### Computed electron affinity and maximum atomic spin moment for a set of films that contain vanadium

Table 1 gives calculated values of electron affinity and maximum atomic spin moment for 6 films that contain vanadium. The calculations used PBE and were run in SIESTA.

| crystal | crystal structure | film | electron affinity (eV) | max. spin moment of an atom (μB) |
|---|---|---|---|---|
| VMnO4(001) | P2_1/c | 7.3 Å | 5.794 | 3.58 |
| TiVO4(100) | Pmn2_1 | 7.3 Å | 3.927 | 0.73 |
| VNiSi(110) | half-Heusler | 7.8 Å | 4.467 | 0.60 |
| VCrO4(110) | I4_1md | 9.1 Å | 5.977 | 2.54 |
| V2Sn3O10(001) | – | 8 Å, V at the surface | 5.028 | 0.97 |
| Zr3VO8(001) | Immm | 6.8 Å | 4.266 | 0.92 |

The data show a tendency for the electron affinity and the maximum atomic spin moment to move together. A crystal with a larger electron affinity mostly has a larger maximum atomic spin moment. A counterexample is found in VNiSi(110) and TiVO4(100). With 4.467 eV against 3.927 eV, VNiSi(110) has the larger electron affinity. With 0.60 μB against 0.73 μB, its maximum atomic spin moment is still smaller than that of TiVO4(100). The electron affinity ranges from 3.927 eV for TiVO4(100) to 5.977 eV for VCrO4(110).